Using Stillinger-Weber as implemented in LAMMPS, we computed the Young's modulus, mean nearest-neighbour distance and minimum optical phonon frequency of 17 crystals that contain selenium. The table below summarizes these values.

\begin{tabular}{lrrrr}
\hline
crystal & structure & Young's modulus (GPa) & mean nearest-neighbour distance (Å) & min. optical phonon at Γ (cm⁻¹) \\
\hline
Cd8Te7Se & Pmm2 & 54.1 & 2.76 & 49.91 \\
Hg5Te3Se2 & R3m & 42.4 & 2.70 & 22.41 \\
Cd2Hg3Te2Se3 & R3m & 51.4 & 2.67 & 26.52 \\
Hg6Te3Se2S & P3m1 & 43.9 & 2.65 & 20.05 \\
Cd5Te2Se2S & Imm2 & 66.6 & 2.64 & 46.92 \\
Hg4TeSeS2 & P-4m2 & 49.3 & 2.59 & 23.06 \\
Hg2SeS & R3m & 57.1 & 2.56 & 49.95 \\
Cd4Hg2SeS5 & P3m1 & 84.7 & 2.53 & 33.49 \\
Cd5Hg3SeS7 & P3m1 & 84.0 & 2.53 & 25.99 \\
Zn3HgTe2SeS & Cm & 68.8 & 2.49 & 77.27 \\
Zn2HgSe3 & Imm2 & 63.5 & 2.49 & 67.52 \\
Zn4TeSe3 & Cm & 85.3 & 2.48 & 77.54 \\
ZnHg5SeS5 & P2 & 59.9 & 2.48 & 58.67 \\
Zn5Cd5Se8S2 & Cm & 82.4 & 2.47 & 42.26 \\
Zn10TeSe8S & Cm & 79.7 & 2.44 & 56.16 \\
Zn5CdSe2S4 & P3m1 & 88.8 & 2.38 & 39.60 \\
Zn4SeS3 & P3m1 & 76.8 & 2.36 & 59.32 \\
\hline
\end{tabular}

Among these crystals, Zn5CdSe2S4 has the highest Young's modulus at 88.8 GPa, while Hg5Te3Se2 has the lowest at 42.4 GPa. Crystals with a larger mean nearest-neighbour distance tend to have a lower Young's modulus. Compare Zn4TeSe3 with Zn4SeS3. The mean nearest-neighbour distance is larger for Zn4TeSe3 (2.48 Å against 2.36 Å), but the Young's modulus of Zn4TeSe3 is higher (85.3 GPa against 76.8 GPa). Another case that runs against the trend involves Cd4Hg2SeS5 and ZnHg5SeS5. Although the mean nearest-neighbour distance of Cd4Hg2SeS5 is larger (2.53 Å versus 2.48 Å), its Young's modulus (84.7 GPa) is higher than that of ZnHg5SeS5 (59.9 GPa).